Calculated change in volume per atom, maximum gap near the Fermi level and distance to the site's neighbours of point defects in crystals that contain oxygen

With the unnamed code, the change in volume per atom, maximum gap near the Fermi level and distance to the site's neighbours were computed at the r2SCAN+rVV10 level for 6 point defects in crystals that contain oxygen, which are collected in the following table.

<table>
<tr><th>crystal</th><th>crystal structure</th><th>defect</th><th>change in volume (%)</th><th>max. gap near the Fermi level (eV)</th><th>mean distance to neighbours (Å)</th></tr>
<tr><td>Sn3O4</td><td>P2_1/c</td><td>Ga-doped, cell of 28 atoms</td><td>-1.726</td><td>0.7</td><td>1.895</td></tr>
<tr><td>Mg3Sn5O8</td><td>P4mm</td><td>Tl-doped, cell of 32 atoms</td><td>-1.808</td><td>1.1</td><td>2.643</td></tr>
<tr><td>Mg2ZnSn5O8</td><td>Pmm2</td><td>Li-doped, cell of 32 atoms</td><td>-2.043</td><td>1.2</td><td>2.010</td></tr>
<tr><td>MgZn2O3</td><td>P3m1</td><td>Ga-doped, cell of 48 atoms</td><td>0.597</td><td>1.3</td><td>1.879</td></tr>
<tr><td>TiO2</td><td>P4_2/mnm</td><td>Sn-doped, cell of 24 atoms</td><td>2.072</td><td>2.3</td><td>2.041</td></tr>
<tr><td>CaCdC2O6</td><td>R-3</td><td>Lu-doped, cell of 40 atoms</td><td>1.079</td><td>3.9</td><td>2.225</td></tr>
</table>

In general, a larger change in volume per atom goes with a larger maximum gap near the Fermi level in this table, although the relation does not hold for every pair. An exception to this tendency is Ga-doped Sn3O4: its change in volume per atom is larger than that of Li-doped Mg2ZnSn5O8 (-1.726 % against -2.043 %), yet its maximum gap near the Fermi level is smaller (0.7 eV against 1.2 eV). Of all entries, Sn-doped TiO2 has the largest change in volume per atom, at 2.072 %, and Li-doped Mg2ZnSn5O8 the smallest, at -2.043 %.